Data memo: maximum atomic spin moments of crystals that contain vanadium

Scope: 16 crystals that contain vanadium. Quantities: maximum atomic spin moments. Method: r2SCAN, run in VASP 6.6.1. Structural relaxation was done separately, with PBE+U, prior to these calculations. Unlike the other columns, the mean atomic mass is fixed by the formula alone.

```
crystal              mean atomic mass (u)  max. spin moment of an atom (μB)
V2TlPbF9 (C2/c)                      52.6                               1.9
Sr5Ta2V2O15 (P-3m1)                  47.6                               0.0
KV2BiO7 (Pmc2_1)                     42.0                               0.0
KVWO6 (Ima2)                         41.1                               0.0
KVTeO4 (P6_3)                        40.2                               1.8
BaV2Fe2O8 (P1)                       36.8                               3.7
V2RhO5 (Cmcm)                        35.6                               1.6
VMnInO6 (P4_2nm)                     35.2                               2.9
Ca3VRuO7 (I4mm)                      32.0                               0.8
V2Cr3O8 (P2_1)                       29.7                               3.0
MgV2Mn2O8 (Amm2)                     28.0                               4.5
V4MnO10 (C2/m)                       27.9                               4.5
Li3V6O13 (C2/m)                      24.3                               1.5
Na5V2O6 (P-31m)                      24.1                               1.3
Mg4V2O7 (Cmce)                       23.9                               1.8
Na8VO6 (P1)                          22.1                               0.9
```

Sorting by mean atomic mass gives no clear ordering of the maximum atomic spin moment. Mean maximum atomic spin moment: 4.0 μB for the 3 crystals that contain manganese, 1.4 μB for the rest.